Band gaps of crystals that contain gallium

Here are 16 crystals that contain gallium with their band gaps. The values come from revTPSS calculations run in VASP. Structures: relaxed earlier with PBE, then used as they were. The mean atomic mass column isn't a calculated result. It follows directly from the formula.

```
crystal            mean atomic mass (u)  band gap (eV)
Ga3Au3Bi2 (Pmm2)                    152            0.0
GaAu (P3m1)                         133            0.0
Al4GaSb5 (R3m)                       79            0.7
Ga4Sb2AsP (P-4m2)                    79            0.0
Al3Ga2Sb4As (R3m)                    78            0.0
Ga3InAs4 (Cm)                        78            0.0
Zn2GaNi (P4/mmm)                     65            0.0
AlGaSbP (Pm)                         62            0.3
GaInP2 (Pmn2_1)                      62            0.9
Ga2PN (P3m1)                         46            0.0
AlGa2P3 (Imm2)                       43            1.6
Ga3AlN4 (P3m1)                       37            2.0
Al2GaP2N (Imm2)                      33            0.5
Ga2InB3N6 (P3m1)                     31            0.4
Sc3Al4GaN8 (R-3m)                    27            1.3
AlGa2B3N6 (P3m1)                     24            2.6
```

There is a rough inverse trend. A larger band gap usually comes with a lower mean atomic mass. Al4GaSb5 and Ga2PN go against this. Al4GaSb5 has the larger band gap of the two (0.7 eV against 0.0 eV), yet its mean atomic mass is higher: 79 u against 46 u. Mean band gap: 1.1 eV for the 8 crystals that contain aluminium, 0.2 eV for all others.